The table covers 17 crystals that contain sodium. Its columns give the volume per atom and minimum direct gap, computed with r2SCAN+D3(BJ) in GPAW 26.7.0. Unlike the other values, the mean atomic mass is simply worked out from the formula.

| crystal | mean atomic mass (u) | volume per atom (Å³) | minimum direct gap (eV) |
|---|---|---|---|
| NaHF2 (R-3m) | 15.50 | 11.48 | 8.0 |
| NaF (rock salt) | 20.99 | 12.00 | 7.3 |
| Na2S (rutile) | 26.01 | 26.72 | 2.4 |
| NaLi2As (Heusler) | 27.95 | 15.85 | 2.5 |
| Na3PS4 (I-43m) | 28.52 | 20.48 | 2.6 |
| NaCl (rock salt) | 29.22 | 21.40 | 6.1 |
| Na3AsS4 (I-43m) | 34.02 | 21.12 | 1.9 |
| K2NaAsCl6 (Fm-3m) | 38.88 | 26.62 | 3.6 |
| NaLi2Sb (Heusler) | 39.66 | 19.07 | 2.6 |
| Na3SbS4 (I-43m) | 39.87 | 22.22 | 2.4 |
| Na2Se (antifluorite) | 41.65 | 25.33 | 2.7 |
| CsNaF2 (P4/mmm) | 48.47 | 21.83 | 4.9 |
| BaNa2S2 (P-3m1) | 49.49 | 26.68 | 3.6 |
| NaBr (rock salt) | 51.45 | 25.58 | 5.1 |
| NaAg3Cl4 (P-43m) | 61.05 | 26.94 | 2.2 |
| CsNaS (P4/nmm) | 62.65 | 29.59 | 3.2 |
| NaI (rock salt) | 74.95 | 32.72 | 4.6 |

Of all the crystals here, NaI has the largest volume per atom: 32.72 Å³. At the other end sits NaHF2, with 11.48 Å³. On the whole, a crystal with a larger volume per atom also has a higher mean atomic mass. This is a tendency, not a law.

Compare Na2S and NaLi2Sb. Na2S has the larger volume per atom, 26.72 Å³ against 19.07 Å³. But its mean atomic mass, 26.01 u, is lower than the 39.66 u of NaLi2Sb. For the 3 crystals that contain fluorine, the volume per atom averages 15.10 Å³. For all the others it averages 24.31 Å³. Na2S and NaAg3Cl4 have almost the same volume per atom: 26.72 Å³ and 26.94 Å³. Their mean atomic mass differs clearly, 26.01 u against 61.05 u.